Computed shear modulus and mean nearest-neighbour distance, crystals of three elements

For each of 13 crystals of three elements, the file records the shear modulus and mean nearest-neighbour distance as calculated with r2SCAN using VASP.

```json
[
  {"crystal": "TiNbN2 (P4/mmm)", "shear modulus (GPa)": 163, "mean nearest-neighbour distance (Å)": 2.162},
  {"crystal": "ScNbO4 (Cmmm)", "shear modulus (GPa)": 95, "mean nearest-neighbour distance (Å)": 1.997},
  {"crystal": "Hf2SN2 (P-3m1)", "shear modulus (GPa)": 90, "mean nearest-neighbour distance (Å)": 2.246},
  {"crystal": "Rh3Ge2Se2 (R-3m)", "shear modulus (GPa)": 58, "mean nearest-neighbour distance (Å)": 2.482},
  {"crystal": "ScIn5N6 (P31m)", "shear modulus (GPa)": 54, "mean nearest-neighbour distance (Å)": 2.139},
  {"crystal": "PbTiO3 (P4mm)", "shear modulus (GPa)": 42, "mean nearest-neighbour distance (Å)": 1.993},
  {"crystal": "AlInAs2 (Pmn2_1)", "shear modulus (GPa)": 36, "mean nearest-neighbour distance (Å)": 2.494},
  {"crystal": "Al2GaSb3 (P3m1)", "shear modulus (GPa)": 33, "mean nearest-neighbour distance (Å)": 2.667},
  {"crystal": "In2AsP (Pmm2)", "shear modulus (GPa)": 32, "mean nearest-neighbour distance (Å)": 2.585},
  {"crystal": "In4Sb3As (P-4m2)", "shear modulus (GPa)": 23, "mean nearest-neighbour distance (Å)": 2.777},
  {"crystal": "LaMg2Ag (Heusler)", "shear modulus (GPa)": 17, "mean nearest-neighbour distance (Å)": 3.132},
  {"crystal": "Cd4SeS3 (P3m1)", "shear modulus (GPa)": 16, "mean nearest-neighbour distance (Å)": 2.560},
  {"crystal": "Cd2SeS (Pmn2_1)", "shear modulus (GPa)": 16, "mean nearest-neighbour distance (Å)": 2.575}
]
```

In most cases, the entries with a higher shear modulus are those with a smaller mean nearest-neighbour distance. TiNbN2 and PbTiO3 go against this tendency. The shear modulus of TiNbN2 is higher (163 GPa compared with 42 GPa), but its mean nearest-neighbour distance, at 2.162 Å, is larger than the 1.993 Å of PbTiO3. The mean shear modulus is 102 GPa for the 3 crystals that contain nitrogen and 37 GPa for those that do not.